This file holds density and volume per atom for 17 crystals of space group P3m1. The values come from PBE+D3(BJ) calculations run in VASP. Mean atomic mass comes from the chemical formula, not from the calculations.

```json
[
  {"crystal": "Sn4Te4SeS3", "density (g/cm³)": 6.036, "mean atomic mass (u)": 96.70, "volume per atom (Å³)": 26.6},
  {"crystal": "ZrPI", "density (g/cm³)": 5.241, "mean atomic mass (u)": 83.03, "volume per atom (Å³)": 26.3},
  {"crystal": "Ga8Te3Se3S2", "density (g/cm³)": 5.009, "mean atomic mass (u)": 77.60, "volume per atom (Å³)": 25.7},
  {"crystal": "ZnPbSeS", "density (g/cm³)": 6.311, "mean atomic mass (u)": 95.90, "volume per atom (Å³)": 25.2},
  {"crystal": "Hf2TeSe2S", "density (g/cm³)": 7.614, "mean atomic mass (u)": 112.43, "volume per atom (Å³)": 24.5},
  {"crystal": "Zr2TeS3", "density (g/cm³)": 4.744, "mean atomic mass (u)": 67.70, "volume per atom (Å³)": 23.7},
  {"crystal": "HfMoTe2S2", "density (g/cm³)": 7.322, "mean atomic mass (u)": 98.96, "volume per atom (Å³)": 22.4},
  {"crystal": "GaCuSb2Se5", "density (g/cm³)": 6.362, "mean atomic mass (u)": 85.74, "volume per atom (Å³)": 22.4},
  {"crystal": "Zn2BrCl3", "density (g/cm³)": 3.961, "mean atomic mass (u)": 52.84, "volume per atom (Å³)": 22.2},
  {"crystal": "ZrWSe3S", "density (g/cm³)": 7.086, "mean atomic mass (u)": 90.67, "volume per atom (Å³)": 21.2},
  {"crystal": "HfWSe3S", "density (g/cm³)": 8.258, "mean atomic mass (u)": 105.22, "volume per atom (Å³)": 21.2},
  {"crystal": "Re2W2TeSe7", "density (g/cm³)": 9.661, "mean atomic mass (u)": 118.37, "volume per atom (Å³)": 20.3},
  {"crystal": "Re4Te3Se2S3", "density (g/cm³)": 9.640, "mean atomic mass (u)": 115.15, "volume per atom (Å³)": 19.8},
  {"crystal": "Pt4TeSe3S4", "density (g/cm³)": 9.069, "mean atomic mass (u)": 106.09, "volume per atom (Å³)": 19.4},
  {"crystal": "NbWTeS3", "density (g/cm³)": 7.219, "mean atomic mass (u)": 83.42, "volume per atom (Å³)": 19.2},
  {"crystal": "NaLiNbS2", "density (g/cm³)": 3.351, "mean atomic mass (u)": 37.39, "volume per atom (Å³)": 18.5},
  {"crystal": "AlB2As3", "density (g/cm³)": 4.695, "mean atomic mass (u)": 45.56, "volume per atom (Å³)": 16.1}
]
```

Sn4Te4SeS3 has the largest volume per atom in the table, 26.6 Å³. AlB2As3 has the smallest volume per atom, 16.1 Å³. Knowing the volume per atom of a crystal here does not help predict its density. Each density in this data set is mean atomic mass divided by volume per atom. Masses are in u and volumes in Å³. Multiplying by 1.6605 gives g/cm³. HfMoTe2S2 and Zn2BrCl3 have nearly the same volume per atom (22.4 Å³ and 22.2 Å³). Their density differs clearly: 7.322 g/cm³ against 3.961 g/cm³.